**Survey of point defects in crystals that contain nitrogen: defect formation energy and maximum shift of a host atom**

The table lists the defect formation energy and maximum shift of a host atom of 15 point defects in crystals that contain nitrogen, all calculated with PET-OMat-S in UPET 0.3.1.

```
crystal     crystal structure                                                                     defect  defect formation energy (eV)  max. shift of a host atom (Å)
Hf3Si3N8                   R3                                          Cu interstitial, cell of 29 atoms                          2.33                           0.11
W2MoN3                  P-6m2                                  N vacancy (next to 6 W), cell of 23 atoms                          0.42                           0.07
GaAl3N4                 Pm-3m                                        Al-on-Ga antisite, cell of 32 atoms                         -2.70                           0.04
CaLiN                    Pnma                                               Ca vacancy, cell of 23 atoms                          4.10                           2.75
ScAl3Ga2N6               C2/m                                        Sc-on-Ga antisite, cell of 36 atoms                         -3.56                           0.06
BC2N                     Pmm2                                          C-on-B antisite, cell of 32 atoms                          1.81                           0.05
ZrHf4N5                  C2/m                                           H interstitial, cell of 31 atoms                          1.24                           0.12
Sc3InN4                  Pmmm                                          Li interstitial, cell of 33 atoms                          2.26                           0.24
Ga3AlN4                  P3m1  Li interstitial, +3% biaxial strain in the (0001) plane, cell of 33 atoms                          1.36                           0.11
Sc2InN3                I4/mmm                                               Sc vacancy, cell of 29 atoms                          8.57                           0.20
Sc4InN5                  R-3m                                  N vacancy (site 1 of 3), cell of 29 atoms                          1.96                           0.12
Ge3N4                    P31c                                           N interstitial, cell of 29 atoms                          4.28                           0.51
Si3Ge3N8                   R3                                        Ge-on-Si antisite, cell of 28 atoms                          2.29                           0.10
ZrN                      Cmcm    N vacancy, +2.25% biaxial strain in the (10-10) plane, cell of 31 atoms                         -0.03                           0.05
YSc2N3                 P4/mmm                                 N vacancy (next to 6 Sc), cell of 47 atoms                          3.31                           0.12
```

In general, the maximum shift of a host atom is larger where the defect formation energy is higher, though not in every case. The Ge-on-Si antisite in Si3Ge3N8 and the H interstitial in ZrHf4N5 go against the tendency. With 2.29 eV against 1.24 eV, the defect formation energy of the Ge-on-Si antisite in Si3Ge3N8 is higher, while its maximum shift of a host atom, 0.10 Å, is smaller than that of the H interstitial in ZrHf4N5, 0.12 Å. Of all entries, the Ca vacancy in CaLiN shows the largest maximum shift of a host atom and the Al-on-Ga antisite in GaAl3N4 the smallest maximum shift of a host atom.

Defect energies here are for neutral defects, with atoms exchanged against the pure elements.